## The mean nearest-neighbour distance and surface energy of films that contain cobalt

This table lists the mean nearest-neighbour distance and surface energy of 15 films that contain cobalt. All values were calculated with PET-OMat-S in UPET.

```
crystal          crystal structure    film  mean nearest-neighbour distance (Å)  surface energy (J/m²)
Ta2CoO6(001)              P4_2/mnm  18.0 Å                               1.9469                   1.88
CoNiSi4(100)                P4/nmm   7.6 Å                               2.3127                   1.46
Co6Pd(100)                    C2/m   3.9 Å                               2.3544                   2.56
CrAlCo2(110)               Heusler   8.0 Å                               2.3834                   2.29
Ga3Co(100)                P4_2/mnm  12.5 Å                               2.3876                   1.40
CoAuAs2(10-10)               P-3m1   6.7 Å                               2.4167                   0.53
Al2CoPt2(010)                 Imm2   3.7 Å                               2.4238                   1.57
Al2CoNi(100)                I4/mmm  10.1 Å                               2.4428                   1.75
Al2CoRu(001)                  P2_1   9.3 Å                               2.4454                   2.05
Co3Ag(100)                    Pmmn   6.2 Å                               2.4462                   1.55
Al4Co2NiPt(110)             P4/mmm   6.0 Å                               2.4773                   1.73
TaAlCo2(110)                P4/mmm   3.9 Å                               2.4791                   2.06
TaCo2Ag(110)               Heusler   4.3 Å                               2.4857                   1.72
TiCo2Hg(110)               Heusler   6.4 Å                               2.4899                   1.45
Co5Ru(001)                    P2/m   6.2 Å                               2.4996                   2.20
```

Now compare mean nearest-neighbour distance and surface energy. In this table there is no clear relation between them. For Co5Ru(001) the mean nearest-neighbour distance is 2.4996 Å. No crystal in the table goes above that. For Ta2CoO6(001) it is 1.9469 Å, and none goes below. Compare CrAlCo2(110) and Ga3Co(100). Their mean nearest-neighbour distance is nearly the same: 2.3834 Å and 2.3876 Å. Their surface energy is clearly not: 2.29 J/m² and 1.40 J/m².